Below are the Young's modulus, minimum optical phonon frequency, density and maximum zone-centre phonon frequency without LO shift of 11 crystals of three elements. All values were calculated with PET-OMat-S in UPET.

```
crystal	Young's modulus (GPa)	min. optical phonon at Γ (cm⁻¹)	density (g/cm³)	max. phonon at Γ, no LO shift (cm⁻¹)
NiHS2 (Cmcm)	68.51	-929.81	3.59	1067.02
CrMoC (I-4m2)	320.65	112.07	7.77	782.08
Hf6C5N (C2/m)	427.62	121.29	12.78	682.34
YIn5N6 (C2/m)	223.16	104.40	7.74	537.91
EuMnO2 (R-3m)	112.35	93.27	7.12	395.22
Hf3NbFe8 (P3m1)	159.43	70.33	10.85	326.12
AlGaNi2 (Heusler)	151.74	151.55	7.32	296.14
Co10NiRh5 (Pm)	212.28	97.54	10.06	267.37
Ni2CuSn (Amm2)	138.59	79.63	9.33	243.45
InFePd6 (P4/mmm)	136.20	92.79	10.80	205.96
FeBiI (Pmn2_1)	93.23	66.03	8.83	205.32
```

The Young's modulus of Hf6C5N, 427.62 GPa, is the highest value in the table, and that of NiHS2, 68.51 GPa, is the lowest. Crystals with a higher minimum optical phonon frequency mostly have a higher Young's modulus as well. The tendency does not hold for EuMnO2 and Hf3NbFe8. Although the minimum optical phonon frequency of EuMnO2 is higher (93.27 cm⁻¹ against 70.33 cm⁻¹), its Young's modulus is lower (112.35 GPa against 159.43 GPa).

In the phonon table, negative frequencies stand for imaginary frequencies. They show that the structure is not stable in this form.